# Calculated maximum shift of a host atom and outward shift of the neighbours of lanthanum vacancies

The table below lists the maximum shift of a host atom and outward shift of the neighbours of 9 lanthanum vacancies, as calculated with PET-OMat-S in UPET 0.3.1.

```
crystal   crystal structure                                      defect  max. shift of a host atom (Å)  mean outward shift of neighbours (Å)
CaLaSn             P6_3/mmc                La vacancy, cell of 35 atoms                          0.499                                  −0.1
La2Ti2O7              Fd-3m                La vacancy, cell of 43 atoms                          0.226                                  −0.1
LaMnSi               P4/nmm                La vacancy, cell of 23 atoms                          0.108                                   0.0
LaMgGa                P-62m                La vacancy, cell of 26 atoms                          0.120                                   0.0
LaSb              rock salt                La vacancy, cell of 31 atoms                          0.053                                   0.1
La5Sb3             P6_3/mcm  La vacancy (5-fold site), cell of 31 atoms                          0.128                                   0.1
LaYAl2O6                R32                La vacancy, cell of 39 atoms                          0.098                                   0.1
LaYCuO4                I4mm                La vacancy, cell of 34 atoms                          0.182                                   0.1
La2HfWO8                 Pc  La vacancy (site 2 of 2), cell of 23 atoms                          0.499                                   0.2
```

No clear relation between the outward shift of the neighbours and the maximum shift of a host atom is evident in this table.